I calculated the formation energy, volume per atom and minimum direct gap of 11 crystals that contain phosphorus with r2SCAN+D3(BJ), using VASP 6.6.1, and collect the results in the table below.

```json
[
  {"crystal": "Zn2PBr", "structure": "P3m1", "formation energy (eV/atom)": -0.5208, "volume per atom (Å³)": 23.33, "minimum direct gap (eV)": 0.240},
  {"crystal": "SbP5", "structure": "Cm", "formation energy (eV/atom)": 0.0875, "volume per atom (Å³)": 21.46, "minimum direct gap (eV)": 0.547},
  {"crystal": "BiP5", "structure": "Cm", "formation energy (eV/atom)": 0.1091, "volume per atom (Å³)": 21.56, "minimum direct gap (eV)": 0.604},
  {"crystal": "Ba2AuP", "structure": "Heusler", "formation energy (eV/atom)": -1.0677, "volume per atom (Å³)": 29.86, "minimum direct gap (eV)": 1.142},
  {"crystal": "B6PN5", "structure": "Amm2", "formation energy (eV/atom)": -0.9046, "volume per atom (Å³)": 10.04, "minimum direct gap (eV)": 1.218},
  {"crystal": "B2PN", "structure": "Cmm2", "formation energy (eV/atom)": -0.3206, "volume per atom (Å³)": 12.86, "minimum direct gap (eV)": 1.239},
  {"crystal": "AlPSe4", "structure": "I222", "formation energy (eV/atom)": -0.4562, "volume per atom (Å³)": 27.89, "minimum direct gap (eV)": 1.810},
  {"crystal": "KAg2PS4", "structure": "I-42m", "formation energy (eV/atom)": -0.6540, "volume per atom (Å³)": 21.96, "minimum direct gap (eV)": 1.940},
  {"crystal": "Al3B3PN5", "structure": "Cm", "formation energy (eV/atom)": -0.7764, "volume per atom (Å³)": 12.15, "minimum direct gap (eV)": 2.042},
  {"crystal": "P8Se11S", "structure": "P1", "formation energy (eV/atom)": -0.0822, "volume per atom (Å³)": 24.87, "minimum direct gap (eV)": 2.125},
  {"crystal": "PI3", "structure": "P6_3", "formation energy (eV/atom)": -0.3331, "volume per atom (Å³)": 40.34, "minimum direct gap (eV)": 2.240}
]
```

The calculated minimum direct gap is smallest for Zn2PBr, with 0.240 eV, and largest for PI3, with 2.240 eV. In this table I find no clear relation between the volume per atom and the minimum direct gap.